The volumes per atom of 15 crystals of space group P4/mmm were computed in the unnamed plane-wave code at the PBE level and are listed here. The mean atomic mass is not a calculated result but follows from the formula.

\begin{tabular}{lrr}
\hline
crystal & volume per atom (Å³) & mean atomic mass (u) \\
\hline
NaW3 & 16.6 & 144 \\
InSb3 & 27.9 & 120 \\
Ba2Br & 48.4 & 118 \\
Sn2PbO2 & 22.4 & 95 \\
Zn2Sn5N & 23.4 & 92 \\
SrMo & 23.0 & 92 \\
CaTaO & 16.2 & 79 \\
ZnTlO2 & 14.3 & 75 \\
CeHf3O8 & 11.6 & 67 \\
MnPdBrF2 & 19.2 & 56 \\
Zr2NbN3 & 16.9 & 53 \\
CoNiO2 & 9.4 & 37 \\
MoSi7 & 14.3 & 37 \\
LiTaBe2N3 & 10.2 & 35 \\
Si5C & 12.6 & 25 \\
\hline
\end{tabular}

Crystals with a higher mean atomic mass mostly have a larger volume per atom as well. NaW3 and Zn2Sn5N run against this tendency: NaW3 has the higher mean atomic mass (144 u against 92 u), yet its volume per atom is smaller, 16.6 Å³ against 23.4 Å³. InSb3 and Ba2Br have nearly the same mean atomic mass, 120 u and 118 u, but clearly different volumes per atom: 27.9 Å³ and 48.4 Å³. The volume per atom ranges from 9.4 Å³ for CoNiO2 to 48.4 Å³ for Ba2Br.